## Table of maximum atomic spin moment and gap between filled and empty levels for point defects in crystals that contain aluminium

This exercise uses calculated data for 7 point defects in crystals that contain aluminium. The table gives maximum atomic spin moment and gap between filled and empty levels, obtained with r2SCAN+D3(BJ) in GPAW.

| crystal | crystal structure | defect | max. spin moment of an atom (μB) | gap between filled and empty levels (eV) |
|---|---|---|---|---|
| AlPSe4 | I222 | Al vacancy, cell of 35 atoms | 0.173 | 0.278 |
| Al2TeSe | P6_3mc | Sb-doped, cell of 32 atoms | 0.159 | 0.000 |
| Al4Se3S | P3m1 | Cd-doped, cell of 32 atoms | 0.059 | 0.000 |
| AlSe | P-6m2 | P-doped, cell of 32 atoms | 0.151 | 0.000 |
| AlF3 | ReO3 type | H interstitial, cell of 33 atoms | 0.272 | 4.765 |
| Al2SeS | P3m1 | As-doped, cell of 48 atoms | 0.201 | 0.449 |
| AlClO | Pmmn | P-doped, cell of 24 atoms | 0.267 | 0.631 |

Compare any two crystals in the table. In most cases, the one with the larger gap between filled and empty levels also has the larger maximum atomic spin moment.